This table holds 9 crystals that contain oxygen. Its columns give the maximum atomic spin moment, band gap and Debye temperature. All values came from PBEsol calculations in the unnamed plane-wave code.

\begin{tabular}{lrrr}
\hline
crystal & max. spin moment of an atom (μB) & band gap (eV) & elastic Debye temperature (K) \\
\hline
CrSbO3 (R3c) & 2.362 & 1.42 & 448 \\
SrMnTeO6 (P312) & 2.491 & 1.13 & 443 \\
VWO4 (Pmn2\_1) & 1.148 & 0.00 & 403 \\
MnFeC2O6 (R-3) & 4.097 & 0.00 & 421 \\
BaCaAlRuO6 (F-43m) & 1.366 & 0.00 & 612 \\
Y2Mn2O7 (Fd-3m) & 2.452 & 1.17 & 679 \\
Li2MnO2 (Immm) & 2.485 & 0.00 & 629 \\
Ba2NbFeO6 (P4/mmm) & 3.088 & 0.00 & 513 \\
Ba2InOsO6 (Fm-3m) & 1.272 & 0.22 & 437 \\
\hline
\end{tabular}

We looked for a link between Debye temperature and band gap. The table showed none that was clear. Y2Mn2O7 had the highest Debye temperature in the table, 679 K. VWO4 had the lowest, 403 K. By Debye temperature, SrMnTeO6 and Ba2InOsO6 were almost twins, with 443 K and 437 K. By band gap they were not, with 1.13 eV and 0.22 eV.